Below are 8 point defects in crystals that contain nitrogen with their distance to the site's neighbours and change in volume per atom, all computed with PBE+D3(BJ) using VASP.

| crystal | crystal structure | defect | mean distance to neighbours (Å) | change in volume (%) |
|---|---|---|---|---|
| GaBPN | P-6m2 | 25% O | 1.920 | -7.497 |
| AlBPN | P-6m2 | Sn-doped, cell of 36 atoms | 1.995 | 0.536 |
| Zn2NCl | P3m1 | 11.1% C, +2% biaxial strain in the (0001) plane | 2.009 | 0.589 |
| MgSe3N | R-3 | 12.5% O | 2.013 | 0.742 |
| Si3N4 | P6_3/m | C-doped, cell of 28 atoms | 1.813 | 1.427 |
| AlN | rock salt | O-doped, cell of 32 atoms | 2.088 | 2.112 |
| GaIn3N4 | P-43m | Cd-doped, cell of 32 atoms | 2.250 | 2.194 |
| LiH2N | P4_2/ncm | 12.5% Mn | 2.307 | 5.167 |

Of all entries, LiH2N with 12.5% Mn reaches the largest distance to the site's neighbours, 2.307 Å, while C-doped Si3N4 has the smallest distance to the site's neighbours, 1.813 Å. Crystals with a larger distance to the site's neighbours tend to have a larger change in volume per atom. An exception: Sn-doped AlBPN has a larger distance to the site's neighbours than C-doped Si3N4 (1.995 Å against 1.813 Å), yet its change in volume per atom is smaller (0.536 % against 1.427 %).